Debye temperature and shear modulus across a set of crystals that contain bismuth

The table lists the Debye temperature and shear modulus of 13 crystals that contain bismuth, all calculated with PBEsol in the unnamed plane-wave code.

<table>
<tr><th>crystal</th><th>elastic Debye temperature (K)</th><th>shear modulus (GPa)</th></tr>
<tr><td>Cs2BiSbTe4 (C2/m)</td><td>156</td><td>15</td></tr>
<tr><td>LiCdBi (P4/nmm)</td><td>165</td><td>16</td></tr>
<tr><td>Ba2Na4SrCaBi4 (C2/m)</td><td>187</td><td>18</td></tr>
<tr><td>Sr2ZnBiP (P2_1/m)</td><td>203</td><td>19</td></tr>
<tr><td>BaCaLi2Bi2 (P-3m1)</td><td>227</td><td>26</td></tr>
<tr><td>GdBi (rock salt)</td><td>188</td><td>31</td></tr>
<tr><td>V4Fe4Bi3Sb (P-43m)</td><td>240</td><td>32</td></tr>
<tr><td>Gd2BiN (P4/nmm)</td><td>217</td><td>33</td></tr>
<tr><td>La4Pt4BiSb3 (P-43m)</td><td>205</td><td>34</td></tr>
<tr><td>CaCuBi (P6_3mc)</td><td>249</td><td>35</td></tr>
<tr><td>V2Fe2BiSb (P-4m2)</td><td>290</td><td>44</td></tr>
<tr><td>TiBiO3 (cubic perovskite)</td><td>347</td><td>47</td></tr>
<tr><td>LaScFeBiO6 (R3)</td><td>405</td><td>58</td></tr>
</table>

The highest Debye temperature in the table belongs to LaScFeBiO6 (405 K), the lowest to Cs2BiSbTe4 (156 K). The Debye temperature and the shear modulus tend to rise together: crystals with a higher Debye temperature mostly show a higher shear modulus. With a Debye temperature of 227 K, BaCaLi2Bi2 exceeds La4Pt4BiSb3 (205 K) in this respect, yet the shear modulus of BaCaLi2Bi2, 26 GPa, is lower than that of La4Pt4BiSb3, 34 GPa. Of the entries, 3 contain iron, and their mean Debye temperature is 312 K, compared with 214 K for the remaining crystals.